Volume per atom, density of states near the Fermi level and formation energy for crystals that contain tantalum

We calculated the volume per atom, density of states near the Fermi level and formation energy for 15 crystals that contain tantalum with PBE in SIESTA, and the results are listed below.

| crystal | volume per atom (Å³) | DOS within 0.2 eV of the Fermi level (states/eV per atom) | formation energy (eV/atom) |
|---|---|---|---|
| TaPb2SbO6 (P4/mmm) | 15.0 | 0.2 | −1.600 |
| Ta2Si3C5 (R3m) | 12.1 | 0.3 | −0.047 |
| TiTaPb2O6 (P4/mmm) | 13.2 | 0.3 | −2.290 |
| TiTa3C4 (Cmmm) | 11.0 | 0.3 | −0.792 |
| TaNb3C4 (Cmmm) | 11.3 | 0.3 | −0.659 |
| TaWMoP3 (P3m1) | 15.1 | 0.5 | −0.664 |
| TiTa2N3 (P-6m2) | 10.6 | 0.5 | −1.481 |
| TaW4Mo3 (Cmmm) | 16.3 | 0.5 | −0.034 |
| TaNbO4 (Cmmm) | 12.0 | 0.5 | −2.610 |
| TaWMoAs3 (P3m1) | 17.0 | 0.5 | −0.130 |
| TiTaAlRh (P4mm) | 16.1 | 0.7 | −0.447 |
| Ta2CuRu (I4/mmm) | 15.6 | 0.7 | −0.060 |
| TaRu3W4 (P4/mmm) | 15.6 | 0.9 | 0.072 |
| Ta6AlSi (Pm-3) | 17.2 | 1.3 | −0.181 |
| Ti3Ta3Al2 (R32) | 17.2 | 1.4 | −0.167 |

As a general tendency, the density of states near the Fermi level is higher where the volume per atom is larger. Here is one case that does not fit: the volume per atom is 15.0 Å³ for TaPb2SbO6 and 10.6 Å³ for TiTa2N3, while the density of states near the Fermi level is 0.2 states/eV per atom for TaPb2SbO6 and 0.5 states/eV per atom for TiTa2N3, so TaPb2SbO6 has the lower density of states near the Fermi level of the two.

Expect the PBE densities to be slightly too low, because the volumes usually come out slightly larger than measured.